## Crystals that contain hafnium: minimum optical phonon frequency, mean nearest-neighbour distance and formation energy

With UPET 0.3.1, the minimum optical phonon frequency, mean nearest-neighbour distance and formation energy were computed at the PET-OMAD-S level for 14 crystals that contain hafnium, which are collected in the following table.

```
crystal     structure  min. optical phonon at Γ (cm⁻¹)  mean nearest-neighbour distance (Å)  formation energy (eV/atom)
Hf3NbN4          Cmmm                               30                               2.2225                       −1.76
Zr2HfN3          Cmcm                              130                               2.2450                       −1.97
HfNbC             R3m                              152                               2.2018                       −0.61
HfMo2N3         P-3m1                              119                               2.1674                       −0.80
HfMoAs2          Imm2                              116                               2.5840                       −0.66
HfTaC2           R-3m                              125                               2.2441                       −0.91
HfTa2Nb2N5     I4/mmm                               71                               2.1811                       −1.32
Zr3Hf3RuN7       I4mm                               63                               2.1889                       −1.62
HfTa2Nb2C5         Cm                              110                               2.2145                       −0.75
ZrHfTi2N4        Cmmm                              116                               2.1812                       −1.91
HfTa5C6         P-3m1                               72                               2.2259                       −0.76
Hf3Si3N8         P31c                               62                               1.8188                       −1.31
HfCu2P2         P-3m1                              104                               2.3508                       −0.67
HfTaNb4N6        Amm2                              131                               2.1841                       −1.42
```

Within this set of crystals, the minimum optical phonon frequency cannot be inferred from the formation energy, since no clear connection between the two is present. At the upper end of the range of minimum optical phonon frequency lies HfNbC with 152 cm⁻¹. At the lower end lies Hf3NbN4 with 30 cm⁻¹.